Calculated mean nearest-neighbour distance and elastic constant C12 of crystals that contain potassium

Listed: mean nearest-neighbour distance and elastic constant C12 of 6 crystals that contain potassium. All values were calculated with MACE-MPA-0 in MACE 0.3.16.

| crystal | structure | mean nearest-neighbour distance (Å) | C12 (GPa) |
|---|---|---|---|
| RbKNb2O6 | P4mm | 2.109 | 41 |
| RbK2Cr2AgO8 | P-3m1 | 1.966 | 26 |
| KBiO3 | R-3 | 2.260 | 47 |
| KC | I4_1/acd | 2.125 | 27 |
| K2TaNbO6 | P4/mmm | 2.185 | 126 |
| KLiNbBiO6 | R3 | 2.089 | 13 |

As a rule, the mean nearest-neighbour distance rises with the elastic constant C12 in this table. Against the tendency, the mean nearest-neighbour distance of RbKNb2O6 is smaller than that of KC (2.109 Å against 2.125 Å), although RbKNb2O6 has the higher elastic constant C12 (41 GPa against 27 GPa).